Calculations with SevenNet-l3i5 in SevenNet gave the Poisson's ratio, minimum optical phonon frequency, maximum zone-centre phonon frequency without LO shift and Debye temperature of 13 crystals of space group Pm. These values are collected in the table.

```
crystal	Poisson's ratio	min. optical phonon at Γ (cm⁻¹)	max. phonon at Γ, no LO shift (cm⁻¹)	elastic Debye temperature (K)
Mg3CdCo2Te6	0.3821	22.24	261.8	143
Mg3CdCu2Te6	0.3402	24.71	246.5	163
NiIr3Si3Ge	0.3796	71.09	391.9	266
Pd2PtIrSi4	0.3933	32.46	371.5	267
NiPdPt2Si4	0.3887	37.60	384.5	276
CoPd2PtSi4	0.3848	53.23	392.3	308
Pd2PtRuSi4	0.3782	62.10	365.6	312
CoNi2AuSi4	0.3961	63.19	401.8	313
TiIrRu2Si4	0.3795	102.00	410.0	344
Hf4Cr2C3N3	0.3397	74.61	714.5	384
Ta2W3C2N3	0.3309	54.58	645.0	450
CrCoNi2B4	0.3514	133.35	754.1	587
Al3As3N8	0.2995	110.36	940.2	607
```

The Debye temperature ranges from 143 K for Mg3CdCo2Te6 to 607 K for Al3As3N8. Crystals with a higher Debye temperature mostly have a higher maximum zone-centre phonon frequency without LO shift as well. Check Pd2PtRuSi4 and NiIr3Si3Ge for yourself. Pd2PtRuSi4 has the higher Debye temperature (312 K, against 266 K for NiIr3Si3Ge), yet its maximum zone-centre phonon frequency without LO shift (365.6 cm⁻¹) is lower than that of NiIr3Si3Ge (391.9 cm⁻¹). The crystals that contain nitrogen number 3. They have a mean Debye temperature of 480 K. For the rest it is 298 K. Whether all of these crystals can be made is not shown by such calculations. Some have never been more than hypothetical.